## Crystals of space group Cc: volume per atom and band gap

Below are the volume per atom and band gap of 13 crystals of space group Cc. None of these values is measured: each was calculated with PBE, using the unnamed code.

```
crystal	volume per atom (Å³)	band gap (eV)
YPd3I2N2	23.3	0.000
Hf3MoN2	14.5	0.000
Li2VO3	8.5	0.000
ZrHf3N2	15.7	0.000
Li2CrO3	8.4	0.000
Hf3RuN2	14.3	0.000
Au2BiSbTe4	31.3	0.000
Ga3As2P	22.7	0.614
Au2BiSbSe4	32.1	0.800
Au2BiSbS4	34.0	1.267
HfSi2N4	10.9	1.876
TaAlN2O	16.6	3.076
ScBSO2	12.7	3.080
```

At the top of the range for volume per atom is Au2BiSbS4, with 34.0 Å³. At the bottom is Li2CrO3, with 8.4 Å³. For this set of crystals, the volume per atom neither rises nor falls consistently with the band gap. The series Au2BiSbS4 34.0 Å³, Au2BiSbSe4 32.1 Å³, Au2BiSbTe4 31.3 Å³ differs in one element only, taken successively down its group. Along it, the volume per atom falls each time. For the 3 crystals that contain bismuth, the mean volume per atom comes to 32.5 Å³. For all other crystals it is 14.8 Å³.